**Volume per atom and shear modulus for crystals of three elements**

The table below lists the volume per atom and shear modulus of 14 crystals of three elements, calculated with PET-MAD-S 1.6 in UPET. For clarity, the mean atomic mass is derived from the formula and is not a calculated result.

```
crystal           volume per atom (Å³)  mean atomic mass (u)  shear modulus (GPa)
Ta2Nb3N5 (Cm)                   10.847                    71                212.8
TaVC (P3m1)                     12.370                    81                117.7
Nb3Al2W3 (Pmm2)                 16.294                   111                103.1
Si2Sn3C3 (Pm)                   16.843                    56                 66.5
Si8Ge7C (C2)                    19.540                    47                 58.6
Hf4AlGa (P4/nbm)                19.884                   135                 57.3
In6AsN5 (Cm)                    17.296                    69                 43.9
Ga3AlAs4 (P-4m2)                22.853                    67                 40.3
Zr4Se3S5 (P1)                   22.172                    64                 35.0
AlCu2Ag3 (P2/m)                 14.905                    80                 29.3
CaSn3Se4 (Pm-3m)                27.174                    89                 27.0
In3As2P (P3m1)                  27.493                    88                 25.6
CaSn3Te4 (Pm-3m)                32.448                   113                 22.1
ZnCd2Se3 (I-4m2)                26.673                    88                 19.7
```

As a rule, though not without exceptions, a larger volume per atom goes together with a lower shear modulus in this table. An exception is Si8Ge7C: its volume per atom (19.540 Å³) is larger than that of AlCu2Ag3 (14.905 Å³), yet its shear modulus (58.6 GPa) is higher than that of AlCu2Ag3 (29.3 GPa). Of the crystals listed, Ta2Nb3N5 has the highest shear modulus, at 212.8 GPa, while ZnCd2Se3 has the lowest, at 19.7 GPa.